Listed below are 9 crystals with the antifluorite structure with their formation energy, lattice parameter a and density, all calculated with AM05 in SIESTA.

```
crystal  formation energy (eV/atom)  a (Å)  density (g/cm³)
Al2W                           0.82   6.05              7.1
V2Ni                           0.56   5.51              6.4
Cu2Se                          0.15   5.78              7.1
Ti2Ni                          0.14   5.76              5.4
In2Ag                          0.01   6.59              7.8
Cu2S                           0.00   5.49              6.4
In2Ni                         −0.02   6.13              8.3
Al2Cu                         −0.13   5.74              4.1
In2Au                         −0.19   6.54             10.1
```

Across the table, lattice parameter a mostly increases along with density, so a higher density tends to mean a larger lattice parameter a. Consider Cu2S and Al2Cu. Although the density of Cu2S is higher (6.4 g/cm³ against 4.1 g/cm³), its lattice parameter a is smaller: 5.49 Å against 5.74 Å.